This table contains 9 crystals of space group I4mm that contain selenium together with their density, volume per atom and density of states near the Fermi level, each calculated with PBE as implemented in VASP.

\begin{tabular}{lrrr}
\hline
crystal & density (g/cm³) & volume per atom (Å³) & DOS within 0.2 eV of the Fermi level (states/eV per atom) \\
\hline
WSnSe5 & 3.474 & 47.6 & 0.4 \\
TaSbSe5 & 3.524 & 47.0 & 0.5 \\
VMoSe5 & 3.558 & 36.1 & 0.7 \\
ZrWSe5 & 3.846 & 41.3 & 0.6 \\
TiWSe5 & 3.912 & 38.0 & 0.6 \\
TaNbSe5 & 3.953 & 40.1 & 0.5 \\
HfWSe5 & 4.417 & 40.7 & 0.6 \\
InBiSeO2 & 7.936 & 18.2 & 0.2 \\
Hg5Te2SeS2 & 9.143 & 25.5 & 0.5 \\
\hline
\end{tabular}

A larger volume per atom is mostly accompanied by a lower density in this table. One deviation concerns HfWSe5 and VMoSe5: with 40.7 Å³ against 36.1 Å³, HfWSe5 has the larger volume per atom, yet its density, 4.417 g/cm³, is higher than the 3.558 g/cm³ of VMoSe5. The higher density of HfWSe5 relative to VMoSe5 despite its larger volume per atom is explained by the mean atomic mass: 108 u for HfWSe5 and 77 u for VMoSe5. The density in the series TiWSe5 3.912 g/cm³, ZrWSe5 3.846 g/cm³, HfWSe5 4.417 g/cm³, where only one element changes down its group, shows no monotonic trend. The highest density in the table is found for Hg5Te2SeS2, with 9.143 g/cm³. The lowest density is that of WSnSe5, with 3.474 g/cm³.